## Computed elastic constant C44 and bulk modulus for a set of crystals with the rock-salt structure

This table collects the elastic constant C44 and bulk modulus of 8 crystals with the rock-salt structure. The values come from PET-OMat-S calculations carried out in UPET 0.3.1.

| crystal | C44 (GPa) | bulk modulus (GPa) |
|---|---|---|
| TlBr | 3 | 16 |
| CuO | 18 | 169 |
| SnTe | 11 | 41 |
| AlP | 42 | 96 |
| ZrC | 145 | 218 |
| TlI | 3 | 14 |
| PbBi | 6 | 45 |
| TlCl | 4 | 19 |

No crystal in the table exceeds the bulk modulus of ZrC, which is 218 GPa. None falls below that of TlI, which is 14 GPa. A higher bulk modulus generally goes with a higher elastic constant C44.

An exception is CuO. With a higher bulk modulus than AlP (169 GPa and 96 GPa), it has the lower elastic constant C44 (18 GPa and 42 GPa). In the series TlCl 19 GPa, TlBr 16 GPa, TlI 14 GPa, only one element changes, moving down its group, and the bulk modulus decreases each time.